Here are 7 crystals of two elements. The formation energy and elastic constant C44 in each row come from AM05 calculations run in Quantum ESPRESSO.

```
crystal,structure,formation energy (eV/atom),C44 (GPa)
VC,rock salt,-0.5285,198.5
TaC,rock salt,-0.6684,183.6
AlCo,CsCl type,-0.5870,157.2
InN,rock salt,0.2245,121.9
Ir2Sb,antifluorite,0.2279,63.4
SrO,rock salt,-2.7045,54.8
Ir2P,antifluorite,-0.4487,53.4
```

The elastic constant C44 ranges from 53.4 GPa for Ir2P up to 198.5 GPa for VC. The elastic constant C44 and the formation energy vary here without any clear connection.